Below are 14 crystals that contain chromium. For each, the maximum atomic spin moment and density of states near the Fermi level were calculated. The calculations used r2SCAN+rVV10 in VASP. The geometries were not relaxed in these runs. They had been relaxed with PBEsol before.

| crystal | structure | max. spin moment of an atom (μB) | DOS within 0.2 eV of the Fermi level (states/eV per atom) |
|---|---|---|---|
| NdCrO3 | cubic perovskite | 2.9 | 1.479 |
| Li2CrSe2 | P-4m2 | 3.8 | 0.386 |
| NbCrPb | P-62m | 3.3 | 0.653 |
| Nd2CrFeO6 | P4/mmm | 3.7 | 1.208 |
| NbCr4N5 | Immm | 2.8 | 0.197 |
| Cr4C3N | Pm-3m | 2.3 | 0.342 |
| CrWN2 | P-6m2 | 1.7 | 0.634 |
| HfCrN2 | P-6m2 | 2.7 | 0.314 |
| Ti2CrCN2 | P-3m1 | 2.6 | 0.253 |
| La2CrNiO6 | R-3 | 2.3 | 0.522 |
| CrGe2S3 | Immm | 3.7 | 0.247 |
| CrB2 | P6/mmm | 2.0 | 0.428 |
| HfTi2CrN4 | Cmmm | 2.3 | 0.425 |
| CrCuTe2 | P-4m2 | 3.5 | 0.450 |

Sorting by the density of states near the Fermi level does not sort the maximum atomic spin moment in any clear way. Calculations of this kind do not show whether all these crystals can be made. Some exist only on paper.